Computed values of minimum direct gaps for crystals that contain zirconium

Listed in the table are the minimum direct gaps of 18 crystals that contain zirconium, computed with rSCAN using the VASP code. Keep in mind that a different method, PBE, was used to relax the crystal structures before these calculations were done. The mean atomic mass in the table is not a calculated result. It follows directly from the chemical formula.

| crystal | structure | minimum direct gap (eV) | mean atomic mass (u) |
|---|---|---|---|
| ZrPtSi | half-Heusler | 2.13 | 104.8 |
| PbZrO3 | cubic perovskite | 2.86 | 69.3 |
| ZrHf3O8 | P-4m2 | 4.67 | 62.9 |
| SrZrHfSnO6 | R3m | 3.81 | 57.2 |
| ZrHfO4 | Pc | 4.72 | 55.6 |
| Ba2ZrTiO6 | P4mm | 2.33 | 51.0 |
| Ba2ZrTiO6 | Fm-3m | 2.65 | 51.0 |
| ZrHf2SiO8 | Pmm2 | 2.21 | 50.4 |
| ZrAl2PbO6 | R32 | 3.16 | 44.8 |
| ZrHfTiGeO8 | I-4 | 3.83 | 43.2 |
| Sr2ZrTiO6 | P4/mmm | 2.84 | 41.0 |
| BaZrAl2O6 | P4/mmm | 2.45 | 37.9 |
| ZrHfSi2O8 | P1 | 5.34 | 37.8 |
| SrSc2ZrO6 | R32 | 3.60 | 36.5 |
| SrZrAl2O6 | P4/mmm | 2.67 | 32.9 |
| ZrTi3O8 | P-4m2 | 2.56 | 30.2 |
| CaZrAl2O6 | P4/mmm | 2.79 | 28.1 |
| ZrTiSi2O8 | P1 | 4.61 | 26.9 |

ZrHfSi2O8 stands out with the largest minimum direct gap in the table (5.34 eV), while the smallest minimum direct gap belongs to ZrPtSi (2.13 eV). The minimum direct gap and the mean atomic mass seem to vary independently in this set of crystals, with no clear pattern linking them.

These results do not show that every crystal listed can be made. Some of them have so far existed only on paper.